VASP was used to calculate density of states near the Fermi level and work function at the PBE level for 6 films with (0001) faces, and the table reports the values obtained. Prior to these calculations, all structures were relaxed with PBEsol.

```
crystal      crystal structure                   film  DOS within 0.2 eV of the Fermi level (states/eV per atom)  work function (eV)
VWSi4(0001)                  –  9 Å, V at the surface                                                        0.6               4.085
Mo3Sn(0001)           P6_3/mmc                  7.0 Å                                                        0.6               4.484
SnPb3(0001)           P6_3/mmc                 11.3 Å                                                        0.5               3.870
Co(0001)              P6_3/mmc                  9.9 Å                                                        1.1               5.066
Ni3S2(0001)                R32                  4.7 Å                                                        1.3               5.281
Co3Ru(0001)           P6_3/mmc                  8.0 Å                                                        1.8               5.065
```

The data show a tendency for a higher density of states near the Fermi level to go with a larger work function. Compare Co3Ru(0001) (density of states near the Fermi level 1.8 states/eV per atom, work function 5.065 eV) with Co(0001) (density of states near the Fermi level 1.1 states/eV per atom, work function 5.066 eV). Here the crystal with the higher density of states near the Fermi level has the smaller work function.